Table: change in volume per atom, substitution energy and distance to the site's neighbours of point defects in crystals that contain nitrogen

We look at 9 point defects in crystals that contain nitrogen. Their change in volume per atom, substitution energy and distance to the site's neighbours were calculated with PET-OMat-S. The code was UPET.

```
crystal   crystal structure                      defect  change in volume (%)  substitution energy (eV)  mean distance to neighbours (Å)
Zr2HfCN2               P3m1  Sn-doped, cell of 24 atoms                   2.1                       6.0                             2.41
TaNbN                  P31m  Cl-doped, cell of 27 atoms                   3.5                       5.0                             2.36
HfTi7N4                Amm2   P-doped, cell of 24 atoms                   4.6                       2.5                             2.31
ScAl5N6                C2/m   S-doped, cell of 36 atoms                   4.3                       3.6                             2.29
Sc2InN3               P-3m1  Hf-doped, cell of 36 atoms                   0.3                      -0.3                             2.23
WN                 P6_3/mmc  Mn-doped, cell of 32 atoms                  -0.9                      -0.5                             2.20
NbN               NiAs type   V-doped, cell of 36 atoms                  -1.1                       0.3                             2.17
GaInN2                 P3m1  Sc-doped, cell of 36 atoms                  -0.6                      -3.5                             2.08
Ge3N4                 Fd-3m   C-doped, cell of 28 atoms                   1.0                       2.9                             1.98
```

Sort the crystals by substitution energy. The change in volume per atom then mostly rises along the list. So a higher substitution energy tends to go with a larger change in volume per atom. Compare Sn-doped Zr2HfCN2 with P-doped HfTi7N4. Sn-doped Zr2HfCN2 has the higher substitution energy: 6.0 eV against 2.5 eV. Its change in volume per atom is smaller, though: 2.1 % against 4.6 %. A further exception is V-doped NbN compared with Sc-doped GaInN2. V-doped NbN has a higher substitution energy (0.3 eV vs. -3.5 eV), but its change in volume per atom is smaller (-1.1 % vs. -0.6 %). The largest change in volume per atom in the table belongs to P-doped HfTi7N4. The smallest belongs to V-doped NbN.

Two conventions apply. The defects are neutral, and atoms are exchanged with the pure elements.